### Calculated density and elastic constant C44 of crystals of space group Fm-3m

For 16 crystals of space group Fm-3m I ran PET-MAD-S 1.6 calculations in UPET. The table shows the resulting density and elastic constant C44.

```
crystal     density (g/cm³)  C44 (GPa)
InW3                   16.4     138.43
Cs2InCuI6               5.1      12.82
Ba2TaBiO6               8.0      41.86
InPd7                  11.6      62.83
Cs2NaSbCl6              3.3       9.41
InPt7                  19.5      55.96
Sr3In                   4.0      16.96
Ba2MgWSe6               6.0      22.67
Cs2PtCl6                4.1       8.53
Cs2PtI6                 5.3       7.45
Ba2ZnWS6                5.2      32.94
Nb3Al                   7.3      45.60
Rb2PtCl6                3.8      10.04
Sr2VAlO6                5.3     149.07
Cs2AuPdF6               6.4      15.82
Rb2KScH6                2.3      13.35
```

The density and the elastic constant C44 follow each other fairly well: a higher density mostly means a higher elastic constant C44, with some exceptions. One case that doesn't fit is Cs2PtI6 compared with Rb2KScH6. The density of Cs2PtI6 is 5.3 g/cm³ and that of Rb2KScH6 is 2.3 g/cm³, but the elastic constant C44 of Cs2PtI6 (7.45 GPa) is lower than the 13.35 GPa of Rb2KScH6. I get the highest density for InPt7, 19.5 g/cm³, and the lowest density for Rb2KScH6, 2.3 g/cm³. The density of Ba2ZnWS6 (5.2 g/cm³) is very close to that of Sr2VAlO6 (5.3 g/cm³). Their elastic constant C44 is not: I get 32.94 GPa and 149.07 GPa. The 5 crystals that contain indium have a mean density of 11.3 g/cm³, the others one of 5.2 g/cm³.